# Results for crystals that contain beryllium: isotopically pure lattice thermal conductivity at 300 K and Poisson's ratio

The table below gives the isotopically pure lattice thermal conductivity at 300 K and Poisson's ratio of 9 crystals that contain beryllium. All values were calculated with PET-OMat-S in UPET.

| crystal | lattice thermal conductivity at 300 K, single isotopes (W/(m K)) | Poisson's ratio |
|---|---|---|
| LiBeP (P4/nmm) | 8.5 | 0.1924 |
| BeSe (zinc blende) | 265.7 | 0.2107 |
| ZnBeS2 (P6_3mc) | 24.2 | 0.2592 |
| LiBePS4 (I-4) | 7.2 | 0.2612 |
| Zn2BeSeS2 (P3m1) | 7.9 | 0.2837 |
| BeCdSeS (P3m1) | 11.9 | 0.3036 |
| BeCd2Te2Se (I-4m2) | 6.1 | 0.3063 |
| BeHg2S3 (Imm2) | 1.4 | 0.3220 |
| BeCd5Te4Se2 (P3m1) | 2.4 | 0.3315 |

Of the crystals in the table, BeSe has the highest isotopically pure lattice thermal conductivity at 300 K (265.7 W/(m K)) and BeHg2S3 the lowest (1.4 W/(m K)). As a rule, the isotopically pure lattice thermal conductivity at 300 K is lower where the Poisson's ratio is higher, though the rule is not strict. One exception is ZnBeS2. Its Poisson's ratio is higher than that of LiBeP (0.2592 against 0.1924), and still its isotopically pure lattice thermal conductivity at 300 K, at 24.2 W/(m K), is higher than that of LiBeP, at 8.5 W/(m K).